Here are 10 films that contain oxygen. The minimum direct gap and surface energy in each row come from PBE calculations run in GPAW 26.7.0.

| crystal | crystal structure | film | minimum direct gap (eV) | surface energy (J/m²) |
|---|---|---|---|---|
| ZnO(110) | zinc blende | 9.8 Å | 1.1 | 0.88 |
| AlAgO2(11-20) | R-3m | 4.4 Å | 1.5 | 1.23 |
| ScInO3(100) | C2/m | 11.6 Å | 2.1 | 0.83 |
| HfWO4(100) | P2_1 | 9.9 Å | 0.4 | 1.07 |
| TaAlO4(001) | C2/m | 18.6 Å | 3.9 | 0.71 |
| Al2O3(0001) | R-3c | 10.9 Å | 4.7 | 1.59 |
| GeSnO4(100) | P-42_1m | 7.0 Å | 1.7 | 0.89 |
| HfGeO4(100) | I-4m2 | 7.7 Å | 2.8 | 0.96 |
| CaZrO3(100) | Pnma | 11.6 Å | 4.0 | 1.13 |
| GeO2(001) | P4_32_12 | 5.5 Å | 2.0 | 1.43 |

- The minimum direct gap ranges from 0.4 eV for HfWO4(100) up to 4.7 eV for Al2O3(0001).
- Sorting by surface energy does not bring the minimum direct gap into any clear order.
- Mean minimum direct gap: 3.4 eV for the 3 crystals that contain aluminium, 2.0 eV for all others.